Here we look at 6 crystals of space group P-6m2 that contain tellurium. Their lattice parameter a, maximum zone-centre phonon frequency without LO shift and density, as listed below, are results of calculations with SevenNet-0+D3(BJ), performed in SevenNet 0.13.0. The mean atomic mass given in the table is not a result of the calculations. It follows directly from the chemical formula.

```
crystal,a (Å),mean atomic mass (u),"max. phonon at Γ, no LO shift (cm⁻¹)",density (g/cm³)
WMoTe2Se2,3.40,115,339.11,8.66
MoTeSe,3.40,101,337.32,7.56
InTe,4.34,121,206.24,5.69
GaInTe2,4.21,110,241.77,5.63
GaInTeSe,4.03,98,245.17,5.51
Ga2TeSe,3.93,87,280.04,5.29
```

In most cases, a crystal whose maximum zone-centre phonon frequency without LO shift is higher has a lattice parameter a that is smaller.